**Maximum shift of a host atom and defect formation energy of point defects in crystals that contain carbon**

Here we give calculated maximum shift of a host atom and defect formation energy for 13 point defects in crystals that contain carbon. All values come from PET-OMat-S runs in UPET 0.3.1.

```
crystal     crystal structure                                                                    defect  max. shift of a host atom (Å)  defect formation energy (eV)
SiC                    P6_3mc                                         Si interstitial, cell of 33 atoms                          0.183                           9.0
HfSiC2                   P3m1                                Si vacancy (site 2 of 3), cell of 35 atoms                          0.453                           6.1
ZrHf4CN4                  R3m                                 N vacancy (site 3 of 4), cell of 29 atoms                          0.074                           3.4
Ti3MoSi2C6                 C2                                              Si vacancy, cell of 35 atoms                          0.518                           3.3
HfTi2CN2                 P3m1                                          B interstitial, cell of 25 atoms                          0.478                           3.0
YB2C2                  P4/mbm                                               B vacancy, cell of 39 atoms                          0.211                           2.8
Zr6CN5                   Cmmm                                          N interstitial, cell of 25 atoms                          0.206                           2.7
Si2Ge5C                  P3m1                                Ge vacancy (site 3 of 5), cell of 31 atoms                          0.489                           2.5
HfNbCN                  P-6m2                                               N vacancy, cell of 31 atoms                          0.086                           2.5
La2C3                   I-43d                                              La vacancy, cell of 39 atoms                          0.318                           2.1
Si8GeC3                    Cm                                 C vacancy (site 2 of 3), cell of 35 atoms                          0.644                           1.0
Nb3CN2                   Immm                                         C-on-N antisite, cell of 30 atoms                          0.092                           0.8
Nb2C                CdI2 type  H interstitial, −1% biaxial strain in the (0001) plane, cell of 28 atoms                          0.026                          -0.5
```

The largest maximum shift of a host atom in the table belongs to the C vacancy in Si8GeC3 (0.644 Å), the smallest to the H interstitial in Nb2C (0.026 Å). No clear link between maximum shift of a host atom and defect formation energy appears in these data. Mean maximum shift of a host atom: 0.068 Å for the 3 crystals that contain niobium, 0.357 Å for the others. All defects are taken as neutral. Their energies refer to atoms exchanged with the pure elements.